# Fermi velocity and density of states near the Fermi level of crystals that contain silicon

Listed below are 15 crystals that contain silicon with their Fermi velocity and density of states near the Fermi level, as obtained from WC calculations in SIESTA. Prior to these calculations, all structures were relaxed with r2SCAN. The column for the mean atomic mass is derived from the chemical formula of each crystal.

```
crystal	structure	mean Fermi velocity (×10⁵ m/s)	DOS within 0.2 eV of the Fermi level (states/eV per atom)	mean atomic mass (u)
La2InSi	Amm2	2.31	1.011	105
La2AlSi	Amm2	2.54	0.956	83
NbVSiN	R3m	2.98	0.945	46
TaVSiC	R3m	3.47	0.901	68
ZrTaSiC	R3m	3.75	0.688	78
TaNbSiC	R3m	4.96	0.662	78
HfTaSiC	R3m	3.95	0.658	100
TaNbSi2	R-3m	4.89	0.646	83
LiNi2Si	Heusler	5.13	0.577	38
W2SiC	R-3m	5.02	0.555	102
Ni2AuSi	Heusler	6.36	0.526	86
Ni2CuSi	Heusler	5.99	0.523	52
WSiC2	R3m	3.48	0.384	59
TaSiC2	R3m	3.80	0.378	58
TaAlSiC	R3m	6.42	0.261	62
```

In general, a higher density of states near the Fermi level goes with a lower Fermi velocity in this table, although the relation does not hold for every pair. An exception to this tendency is TaNbSiC: its density of states near the Fermi level is higher than that of WSiC2 (0.662 states/eV per atom against 0.384 states/eV per atom), yet its Fermi velocity is higher (4.96 ×10⁵ m/s against 3.48 ×10⁵ m/s). The density of states near the Fermi level ranges from 0.261 states/eV per atom for TaAlSiC to 1.011 states/eV per atom for La2InSi.